I ran WC calculations in FLEUR MaX-R8.1 for 20 crystals that contain zinc, and the table collects their minimum direct gaps. Structure relaxation was done earlier with PBE, and I kept those structures here. The mean atomic mass is not a calculated result. It follows from the formula.

| crystal | structure | minimum direct gap (eV) | mean atomic mass (u) |
|---|---|---|---|
| Mg3ZnO4 | Pm-3m | 3.1 | 25 |
| Mg2ZnO3 | C2/m | 3.1 | 27 |
| ZnTe | P6_422 | 0.2 | 96 |
| MgZn2Hg3S6 | P3m1 | 0.2 | 79 |
| MgZnO2 | Pmn2_1 | 1.6 | 30 |
| ZnSiN2 | R-3m | 2.7 | 30 |
| ZnCd3SeS3 | P3m1 | 0.9 | 72 |
| MgZn2O3 | P3m1 | 1.1 | 34 |
| CdZnS2 | P-4m2 | 1.2 | 60 |
| ZnBeO2 | P3m1 | 2.1 | 27 |
| ZnO | rock salt | 1.9 | 41 |
| LiZnF3 | Cmcm | 4.4 | 26 |
| InGaZnO4 | R3m | 1.0 | 45 |
| ZnCd3Te4 | P-43m | 0.5 | 114 |
| MgZnTe2 | P3m1 | 1.1 | 86 |
| Zn5CdSe2S4 | P3m1 | 1.1 | 60 |
| Mg3ZnO4 | I4/mmm | 3.3 | 25 |
| ZnS | P6_3mc | 1.9 | 49 |
| MgZn2SeS2 | P3m1 | 1.4 | 50 |
| MgZn2Se3 | P3m1 | 1.3 | 65 |

The 3 crystals that contain tellurium have a mean minimum direct gap of 0.6 eV. The others average 1.9 eV. Sorting by minimum direct gap puts the crystals roughly, but not exactly, in order of falling mean atomic mass. One exception is MgZn2Se3: its minimum direct gap is larger than that of InGaZnO4 (1.3 eV against 1.0 eV), yet its mean atomic mass is higher (65 u against 45 u). A further case is MgZn2SeS2 compared with MgZn2O3. Its minimum direct gap is larger (1.4 eV versus 1.1 eV), and still the mean atomic mass comes out higher for MgZn2SeS2, at 50 u against 34 u for MgZn2O3.